We calculate the density of states near the Fermi level and defect formation energy of 9 point defects in crystals that contain nitrogen with PBEsol, using Quantum ESPRESSO, and collect the results below.

| crystal | crystal structure | defect | DOS within 0.4 eV of the Fermi level (states/eV per atom) | defect formation energy (eV) |
|---|---|---|---|---|
| Zr3Hf2MoN6 | Amm2 | Hf-on-Zr antisite (site 3 of 3), cell of 24 atoms | 0.37 | 0.0 |
| ZrHfN2 | P-3m1 | N vacancy (next to 6 Hf), cell of 31 atoms | 0.30 | 3.8 |
| Zr2HfCN2 | P-3m1 | N-on-C antisite, cell of 24 atoms | 0.30 | -1.9 |
| Hf5CN4 | I4/m | N vacancy, cell of 29 atoms | 0.29 | 3.7 |
| ZrHf4CN4 | R3m | N vacancy (site 1 of 4), cell of 29 atoms | 0.28 | 3.5 |
| Hf2CN | R-3m | N vacancy, cell of 31 atoms | 0.23 | 3.6 |
| ZrHfCN | R-3m | Hf-on-Zr antisite, cell of 32 atoms | 0.23 | -0.1 |
| ScN | rock salt | H interstitial, cell of 33 atoms | 0.07 | 0.7 |
| MgSnN2 | P-6m2 | Li interstitial, cell of 33 atoms | 0.05 | -0.3 |

At 3.8 eV, the defect formation energy of the N vacancy in ZrHfN2 is the highest in the set. The N-on-C antisite in Zr2HfCN2 has the lowest, -1.9 eV. Across the table, the defect formation energy and the density of states near the Fermi level vary without a clear connection. The energies listed are for neutral defects, with the pure elements as the source and sink of atoms.